### A table of outward shift of the neighbours, maximum shift of a host atom and density of states near the Fermi level for point defects in crystals that contain molybdenum

This table covers 18 point defects in crystals that contain molybdenum. The outward shift of the neighbours, maximum shift of a host atom and density of states near the Fermi level shown for each were computed with PBEsol, and the runs were done in the unnamed code.

```
crystal      crystal structure                                                                  defect  mean outward shift of neighbours (Å)  max. shift of a host atom (Å)  DOS within 0.4 eV of the Fermi level (states/eV per atom)
RuMo2N3                 Cmc2_1                     N vacancy (next to 5 Mo and 1 Ru), cell of 35 atoms                                 −0.01                          0.098                                                       0.53
Nb3Mo13                  Pm-3m                                            Nb vacancy, cell of 31 atoms                                 −0.04                          0.040                                                       0.66
Pd4Mo                     R-3m                                     Pd-on-Mo antisite, cell of 35 atoms                                  0.02                          0.040                                                       1.14
W3MoSi8                   P2/m                               W vacancy (site 2 of 2), cell of 23 atoms                                 −0.06                          0.082                                                       0.11
RuMo                   WC type  Ru vacancy, +1.2% biaxial strain in the (0001) plane, cell of 35 atoms                                  0.00                          0.058                                                       0.99
TiMoN2                    C2/m                     N vacancy (next to 2 Mo and 4 Ti), cell of 31 atoms                                  0.05                          0.075                                                       0.41
MoSiGe                    I4mm                                            Ge vacancy, cell of 26 atoms                                 −0.02                          0.184                                                       0.39
TaWMo2N4                 P-6m2                     N vacancy (next to 3 Mo and 3 Ta), cell of 31 atoms                                  0.02                          0.033                                                       0.39
Al2WMo5                  P-4m2                                             W vacancy, cell of 31 atoms                                 −0.01                          0.083                                                       0.54
MoN                     P6_3mc                              Mo vacancy (site 2 of 2), cell of 31 atoms                                  0.00                          0.124                                                       0.43
W2MoSi5Ge                   Cm         Si vacancy (next to 1 Ge, 1 Mo, 4 Si and 4 W), cell of 26 atoms                                 −0.01                          0.132                                                       0.36
OsMo3                    Pm-3n                                            Mo vacancy, cell of 31 atoms                                 −0.05                          0.149                                                       0.92
NiMoP                    P-62m                                            Mo vacancy, cell of 26 atoms                                 −0.02                          0.064                                                       0.60
ZrTi3Mo4Si8                 C2                      Ti-on-Mo antisite (next to 6 Si), cell of 32 atoms                                  0.05                          0.081                                                       0.64
V3Mo5                    Im-3m                                             V vacancy, cell of 31 atoms                                 −0.04                          0.044                                                       0.76
HfTiMo2Si4                C2/m                                     Mo-on-Ti antisite, cell of 32 atoms                                  0.00                          0.087                                                       0.45
TiMo                      Cmmm                                            Mo vacancy, cell of 31 atoms                                 −0.02                          0.142                                                       1.18
HfMoN2                   P-6m2                                     Hf-on-Mo antisite, cell of 36 atoms                                  0.05                          0.055                                                       0.47
```

In this table, the Mo vacancy in TiMo has the highest density of states near the Fermi level, at 1.18 states/eV per atom, and the W vacancy in W3MoSi8 the lowest, at 0.11 states/eV per atom. Across the table, the density of states near the Fermi level does not follow the maximum shift of a host atom in any obvious way. If we split the table, the 4 crystals that contain tungsten come to a mean density of states near the Fermi level of 0.35 states/eV per atom, compared with 0.68 states/eV per atom for the remaining ones.